# The band gaps of crystals that contain silicon

For 9 crystals that contain silicon, the table gives the band gaps. The values come from calculations with PBE+D3, carried out in PySCF 2.15.1. A separate relaxation with PBEsol supplied the crystal structures. The mean atomic mass in the table comes from the chemical formula, not from the calculations.

| crystal | band gap (eV) | mean atomic mass (u) |
|---|---|---|
| SiSn (P6_3/mmc) | 0.4 | 73 |
| Ge2SiN4 (spinel) | 1.7 | 33 |
| Si2GeN4 (Imma) | 1.9 | 26 |
| Si5GeN8 (R-3m) | 2.4 | 23 |
| Si3N4 (Fd-3m) | 3.4 | 20 |
| Si3N4 (P6_3/m) | 4.2 | 20 |
| SiO2 (P3_221) | 6.9 | 20 |
| SiO2 (P6_222) | 6.8 | 20 |
| SiO2 (P4_12_12) | 6.9 | 20 |

The band gap and the mean atomic mass broadly run in opposite directions.